**Table of net spin moment per atom, degree of spin polarisation near the Fermi level and density of states near the Fermi level for crystals that contain platinum**

Calculations with PBEsol, carried out in Quantum ESPRESSO 7.5, yielded the net spin moment per atom, degree of spin polarisation near the Fermi level and density of states near the Fermi level of the 10 crystals that contain platinum shown in the table. Before the present calculations, all structures had been relaxed using PBE. The mean atomic mass is not a result of the calculations but follows from the chemical formula.

| crystal | net moment per atom (μB) | degree of spin polarisation (%) | DOS within 0.2 eV of the Fermi level (states/eV per atom) | mean atomic mass (u) |
|---|---|---|---|---|
| Fe3Pt (Cu3Au type) | 2.15 | 64 | 1.1 | 90.65 |
| MnFe3Pd2Pt2 (P4mm) | 1.78 | 50 | 0.7 | 103.18 |
| Fe2NiPt (Cmmm) | 1.65 | 48 | 0.7 | 91.37 |
| Co2PtRh (Cmmm) | 1.24 | 49 | 1.3 | 103.96 |
| Co2NiPt (P4/mmm) | 1.21 | 68 | 1.1 | 92.91 |
| Co2PdPt (Cmmm) | 1.16 | 71 | 1.2 | 104.84 |
| FeNiPdPt (Cmmm) | 1.07 | 53 | 1.0 | 104.01 |
| Ni5Pt (Pmmm) | 0.62 | 76 | 1.7 | 81.42 |
| Ni2Pt (C2/m) | 0.60 | 74 | 1.6 | 104.16 |
| NiPt (P4/mmm) | 0.56 | 59 | 1.5 | 126.89 |

The degree of spin polarisation near the Fermi level ranges from 48 % for Fe2NiPt to 76 % for Ni5Pt. A general tendency is observed for the degree of spin polarisation near the Fermi level and the density of states near the Fermi level to rise together. The tendency is not followed by Fe3Pt and Co2PtRh. Although the degree of spin polarisation near the Fermi level of Fe3Pt is higher (64 % against 49 %), its density of states near the Fermi level is lower than that of Co2PtRh (1.1 states/eV per atom against 1.3 states/eV per atom). Averaged over the 4 crystals that contain iron, the degree of spin polarisation near the Fermi level is 54 %, compared with 66 % for the rest of the table.